The electron affinity, ionisation energy and minimum direct gap of films with (010) faces that contain arsenic

The following table contains the electron affinity, ionisation energy and minimum direct gap of 9 films with (010) faces that contain arsenic. None of the values are measured. They were obtained from calculations with r2SCAN in the unnamed code. The crystal structures were relaxed beforehand with a different method, PBEsol.

```
crystal            crystal structure    film  electron affinity (eV)  ionisation energy (eV)  minimum direct gap (eV)
Ga3InSb2AsP(010)                  Cm   8.4 Å                    3.91                     5.0                      1.5
Ga3InSbAs3(010)                   Cm  10.4 Å                    4.12                     5.0                      1.0
AlGaIn2As4(010)                   Cm   6.2 Å                    4.67                     5.3                      0.8
Al2GaBSb2As2(010)                 Cm  10.0 Å                    4.38                     5.3                      1.0
GaInAsP(010)                      Cm  10.2 Å                    4.13                     5.3                      1.4
AlGa4As4P(010)                    Cm   7.9 Å                    4.05                     5.4                      1.6
AlGa4InAs2P4(010)                 Cm   5.9 Å                    5.09                     5.5                      0.6
Al3SbAsP(010)                     Cm   6.1 Å                    5.10                     5.5                      0.6
Al3InAs4(010)                     Cm   8.2 Å                    3.72                     5.6                      2.0
```

As a rule, though not without exceptions, the crystals whose electron affinity is larger are those whose minimum direct gap is smaller. Not every pair follows this rule. With 4.13 eV against 4.12 eV, GaInAsP(010) has a larger electron affinity than Ga3InSbAs3(010), but its minimum direct gap is larger: 1.4 eV compared with 1.0 eV.